## Table of crystals that contain oxygen with elastic constant C33, elastic constant C13, density and elastic constant C11

We calculate elastic constant C33, elastic constant C13, density and elastic constant C11 for 10 crystals that contain oxygen with MACE-MPA-0+D3(BJ), running MACE 0.3.16, and list the results below.

```
crystal,C33 (GPa),C13 (GPa),density (g/cm³),C11 (GPa)
K4IrO4 (I4/m),88.17,19,4.23,63.91
LiBrO3 (R3m),35.85,3,2.70,56.32
Ti2SnPbO6 (P4/mmm),317.74,131,7.05,317.42
Mg3Zn4CdO8 (P3m1),172.66,95,4.78,179.53
Na2NbNO6 (R32),54.97,21,3.03,5.50
ZrPbBi2O6 (R3),65.85,50,8.43,142.36
NaLaTi2O6 (P4/mmm),333.28,132,5.00,349.73
LuTaO4 (I-4m2),208.90,129,8.15,344.32
Sr3SeO2 (P-3m1),97.86,46,4.90,101.48
AlGaBi2O6 (R-3),252.70,52,8.83,257.75
```

The elastic constant C11 and the density tend to rise together here: a higher elastic constant C11 usually comes with a higher density. NaLaTi2O6 and ZrPbBi2O6 do not fit the tendency. With the higher elastic constant C11 (349.73 GPa against 142.36 GPa), NaLaTi2O6 still has the lower density (5.00 g/cm³ against 8.43 g/cm³). The elastic constant C11 hardly separates NaLaTi2O6 (349.73 GPa) from LuTaO4 (344.32 GPa). The density does, with 5.00 g/cm³ against 8.15 g/cm³. AlGaBi2O6 has the highest density in the table, at 8.83 g/cm³, and LiBrO3 the lowest, at 2.70 g/cm³.